# Calculated mean nearest-neighbour distance, ionisation energy and band gap for sheets that contain nitrogen

For 6 sheets that contain nitrogen, the mean nearest-neighbour distance, ionisation energy and band gap were calculated with SCAN in VASP and collected in the table below.

| crystal | mean nearest-neighbour distance (Å) | ionisation energy (eV) | band gap (eV) |
|---|---|---|---|
| HfIN | 2.4240 | 5.26 | 1.1 |
| HfBrN | 2.3642 | 6.57 | 2.3 |
| GaN | 1.8387 | 5.57 | 2.6 |
| AlN | 1.7898 | 5.57 | 3.4 |
| AlBN2 | 1.5296 | 5.53 | 3.8 |
| BN | 1.4423 | 6.05 | 5.2 |

The mean nearest-neighbour distance and the ionisation energy showed no evident connection among these crystals. HfBrN showed the highest ionisation energy in the table (6.57 eV), while the lowest ionisation energy, 5.26 eV, was found for HfIN.